The table lists the maximum atomic spin moment, Fermi velocity and density of states near the Fermi level of 17 crystals of three elements, which we calculate with LDA in FLEUR MaX-R8.1. These calculations start from structures that we relax beforehand with PBEsol. The column of mean atomic masses needs no calculation, since the formula fixes it.

```
crystal     structure  max. spin moment of an atom (μB)  mean Fermi velocity (×10⁵ m/s)  DOS within 0.2 eV of the Fermi level (states/eV per atom)  mean atomic mass (u)
MnGaPt2       Heusler                             3.583                            5.56                                                        0.6                   129
MnPd2Sb       Heusler                             3.782                            5.12                                                        0.5                    97
BaMnPd2        P4/mmm                             3.905                            4.31                                                        0.5                   101
Al2CoCu          P4mm                             0.518                            3.85                                                        0.5                    44
TiCoCu2          Pmmm                             0.000                            3.06                                                        0.7                    58
CoNiPt2          Pmmm                             1.788                            3.00                                                        1.3                   127
MnFeCo           P3m1                             0.000                            2.85                                                        1.4                    57
Co2NiRu        P4/mmm                             0.926                            2.76                                                        1.6                    69
Fe2PdRu          Pmmm                             1.955                            2.65                                                        1.2                    80
CrAgTe2           R3m                             2.827                            2.63                                                        0.2                   104
MnCoPb   half-Heusler                             3.172                            2.57                                                        1.0                   107
FeCoPt           Imm2                             2.556                            2.49                                                        1.4                   103
CoNiCu2          Pmmm                             1.523                            2.37                                                        1.3                    61
MnFePd           P3m1                             2.821                            2.24                                                        1.3                    72
MnFe2Co        P4/mmm                             2.098                            2.04                                                        1.4                    56
FeNiAu2        P4/mmm                             2.811                            2.01                                                        1.5                   127
ZnFe2Ru       Heusler                             2.310                            1.74                                                        1.4                    70
```

A close match in mean atomic mass (57 u for MnFeCo, 56 u for MnFe2Co) does not carry over to the maximum atomic spin moment, which is 0.000 μB for MnFeCo and 2.098 μB for MnFe2Co. As a tendency, the table pairs a higher mean atomic mass with a larger maximum atomic spin moment. The tendency does not hold for CoNiPt2 and MnFePd. Although CoNiPt2 has the higher mean atomic mass of the two, 127 u against 72 u, its maximum atomic spin moment of 1.788 μB is smaller than the 2.821 μB of MnFePd. A second exception involves FeNiAu2 and MnPd2Sb: FeNiAu2 has the higher mean atomic mass (127 u against 97 u), yet its maximum atomic spin moment is smaller than that of MnPd2Sb (2.811 μB against 3.782 μB). For the remaining crystals the mean maximum atomic spin moment is 2.467 μB, while for the 3 that contain copper it is 0.680 μB.